This table collects the elastic constant C13 and formation energy of 16 crystals of space group P3m1. Each value was calculated in CP2K 2026.2 with LDA.

\begin{tabular}{lrr}
\hline
crystal & C13 (GPa) & formation energy (eV/atom) \\
\hline
Al3P2N & 58 & -0.71 \\
Al2InAsP2 & 42 & -0.43 \\
Al2AsP & 40 & -0.55 \\
Al2InSbAs2 & 34 & -0.26 \\
Al3Sb2As & 31 & -0.26 \\
Ca2PCl & 28 & -1.77 \\
Ca2AsCl & 26 & -1.78 \\
GaInSb2 & 25 & -0.10 \\
Ca2BiCl & 22 & -1.53 \\
In4TeSeS2 & 17 & -0.49 \\
TiSnSeS3 & 17 & -0.91 \\
Ga4Te2SeS & 15 & -0.44 \\
AsTeI & 15 & -0.33 \\
TiAsCl & 12 & -1.06 \\
Al4TeSeS2 & 11 & -0.71 \\
SnPbCS & 11 & 0.51 \\
\hline
\end{tabular}

Within this set, the elastic constant C13 does not follow the formation energy in any clear way. With 0.51 eV/atom, the formation energy of SnPbCS is the highest in the table. That of Ca2AsCl, -1.78 eV/atom, is the lowest. Of the crystals in the table, 3 contain calcium. Their mean formation energy is -1.69 eV/atom, against -0.44 eV/atom for the others.